**Results for crystals that contain selenium: band gaps**

In the table below are the band gaps of 11 crystals that contain selenium. These values were not taken from elsewhere but calculated by us with B3LYP in VASP. The geometries entering these calculations come from an earlier relaxation with LDA. The mean atomic mass depends only on the formula, so it is not an outcome of the calculations.

```
crystal,structure,mean atomic mass (u),band gap (eV)
Cd2Hg2Te2SeS,Pmm2,124.03,0.952
HgCdSe2,P-4m2,117.74,1.018
ZnHgSe2,R3m,105.98,1.142
ZnCd3Te2Se2,Cmm2,101.97,1.901
Mg2CdHg2Se5,I-4m2,95.71,1.709
Mg3Cd4HgSe8,Pm,84.68,2.252
ScInSe3,P6_3/mmc,79.34,1.348
LiSbSe2,Cm,71.66,0.745
Zn2Cd2SeS3,Pmm2,66.34,2.671
Mg2Cd2SeS3,Pmm2,56.07,3.198
Be2Cd2SeS3,Pmm2,52.25,3.007
```

Among these crystals, Mg2Cd2SeS3 has the largest band gap, at 3.198 eV, while LiSbSe2 has the smallest, at 0.745 eV. In most cases, the crystals whose band gap is larger are those whose mean atomic mass is lower. The comparison between ZnCd3Te2Se2 and LiSbSe2 runs the other way. Although the band gap of ZnCd3Te2Se2 is larger, at 1.901 eV against 0.745 eV, its mean atomic mass is higher, at 101.97 u against 71.66 u.